**Computed lattice parameter a and formation energy for crystals of space group Fm-3m that contain aluminium**

The table lists lattice parameter a and formation energy for 8 crystals of space group Fm-3m that contain aluminium. All values were calculated with revTPSS in VASP.

```
crystal    a (Å)  formation energy (eV/atom)
Mg2NbAlO6   7.63                     -2.3505
Ca2NbAlO6   7.73                     -2.9361
Sr2NbAlO6   7.84                     -2.9942
NbAlPb2O6   7.86                     -2.1570
Ca3Al       7.91                     -0.0286
Cs2AlAgH6   8.34                     -0.0965
Cs2NaAlH6   8.52                     -0.3314
Cs2AlInH6   8.72                     -0.1491
```

Most pairs of crystals follow one pattern. The one with the higher formation energy also has the larger lattice parameter a. Compare Mg2NbAlO6 and Sr2NbAlO6. The formation energy is higher for Mg2NbAlO6 (-2.3505 eV/atom) than for Sr2NbAlO6 (-2.9942 eV/atom). The lattice parameter a is smaller for Mg2NbAlO6 (7.63 Å) than for Sr2NbAlO6 (7.84 Å). The lattice parameter a climbs steadily in the series Mg2NbAlO6 7.63 Å, Ca2NbAlO6 7.73 Å, Sr2NbAlO6 7.84 Å, in which one element moves down its group.